The table lists the substitution energy and distance to the site's neighbours of 18 germanium-doped crystals, calculated with r2SCAN in VASP 6.6.1.

| crystal | crystal structure | defect | substitution energy (eV) | mean distance to neighbours (Å) |
|---|---|---|---|---|
| Al3Ni | Pmmm | Ge-doped, cell of 32 atoms | 0.596 | 2.77 |
| Ga2Te5 | I4/m | Ge-doped, cell of 28 atoms | 1.421 | 2.75 |
| ZrHfSi2 | Amm2 | Ge-doped, cell of 24 atoms | 0.336 | 2.73 |
| Nb2AsC | P6_3/mmc | Ge-doped, cell of 32 atoms | 0.593 | 2.68 |
| MgCuSi | P-62m | Ge-doped, cell of 27 atoms | −0.063 | 2.62 |
| In4CdSb4S | R3m | Ge-doped, cell of 30 atoms | 1.101 | 2.62 |
| GaIn3As4 | Amm2 | Ge-doped, cell of 32 atoms | 1.439 | 2.61 |
| CaPd2Si2 | I4/mmm | Ge-doped, cell of 25 atoms | 0.182 | 2.52 |
| LaCu2Si2 | I4/mmm | Ge-doped, cell of 25 atoms | 0.006 | 2.50 |
| Al2AsP | R3m | Ge-doped, cell of 28 atoms | 2.322 | 2.49 |
| AlAs | zinc blende | Ge-doped, cell of 54 atoms | 2.269 | 2.45 |
| Al3In2AsP4 | R3m | Ge-doped, cell of 40 atoms | 1.504 | 2.43 |
| Ga3SbAs2 | P3m1 | Ge-doped, cell of 36 atoms | 0.347 | 2.41 |
| Co2NiSi6 | P-3m1 | Ge-doped, cell of 36 atoms | 0.768 | 2.35 |
| Cu2HgSnS4 | I-42m | Ge-doped, cell of 32 atoms | 0.122 | 2.27 |
| Cu3AsS4 | P-43m | Ge-doped, cell of 32 atoms | −1.199 | 2.27 |
| GaInCu2O4 | P-3m1 | Ge-doped, cell of 32 atoms | 2.241 | 2.02 |
| GaAl3N4 | P3m1 | Ge-doped, cell of 32 atoms | 3.193 | 1.99 |

The distance to the site's neighbours ranges from 1.99 Å for Ge-doped GaAl3N4 to 2.77 Å for Ge-doped Al3Ni. No consistent relation between the substitution energy and the distance to the site's neighbours is apparent here.

All defects are neutral, and their energies refer to atoms exchanged with the pure elements.